### Density, volume per atom and transverse speed of sound of crystals that contain sodium

Each of the 9 crystals that contain sodium in the table was calculated with MACE-MPA-0 in MACE 0.3.16, and the table gives the resulting density, volume per atom and transverse speed of sound.

| crystal | structure | density (g/cm³) | volume per atom (Å³) | transverse speed of sound (km/s) |
|---|---|---|---|---|
| NaH | rock salt | 1.387 | 14.362 | 3.4 |
| NaLaHf2O6 | P4/mmm | 7.378 | 13.839 | 3.3 |
| NaLi5MnCl8 | Immm | 2.229 | 19.681 | 2.7 |
| NaFeSn2O6 | C2/c | 4.764 | 14.370 | 2.4 |
| Na2GeS3 | Cmc2_1 | 2.317 | 25.660 | 2.2 |
| Na4Mg4Sb3P | Cm | 2.611 | 31.024 | 2.1 |
| NaBSe2 | Amm2 | 3.131 | 25.422 | 1.9 |
| NaGa2AgTe4 | I-4 | 4.827 | 33.575 | 1.4 |
| NaPb | P4/mmm | 6.546 | 29.196 | 1.3 |

- The highest transverse speed of sound in the table belongs to NaH (3.4 km/s), the lowest to NaPb (1.3 km/s).
- Crystals with a larger volume per atom tend to have a lower transverse speed of sound, though not in every case.
- The tendency does not hold for NaH and NaLaHf2O6. Although the volume per atom of NaH is larger (14.362 Å³ compared with 13.839 Å³), its transverse speed of sound of 3.4 km/s is higher than the 3.3 km/s of NaLaHf2O6.
- For NaH and NaFeSn2O6, the volume per atom is nearly equal (14.362 Å³ against 14.370 Å³), whereas the transverse speed of sound differs markedly (3.4 km/s against 2.4 km/s).